### A table of band gap and formation energy for crystals that contain sodium

Below are calculated values of the band gap and formation energy for 7 crystals that contain sodium, obtained with PBE in GPAW.

```
crystal	structure	band gap (eV)	formation energy (eV/atom)
NaLiSi2	Imm2	0.19	0.2616
NaAgO	P4/mmm	0.00	-0.7117
NaLi2Bi3S6	C2/m	1.41	-0.7474
NaHgCl2	P4/mmm	0.00	-1.0568
K2NaCl3	P-3m1	4.99	-1.9368
Na3TaNb2O9	P-3m1	1.81	-2.5404
RbNa3F4	Cmmm	5.38	-2.6099
```

Of all the crystals listed, NaLiSi2 has the highest formation energy (0.2616 eV/atom) and RbNa3F4 the lowest (-2.6099 eV/atom). There is a general tendency for the formation energy to be lower where the band gap is larger. NaLiSi2 and NaHgCl2 run against this tendency. Although the band gap of NaLiSi2 is larger, 0.19 eV as against 0.00 eV, its formation energy (0.2616 eV/atom) is higher than that of NaHgCl2 (-1.0568 eV/atom).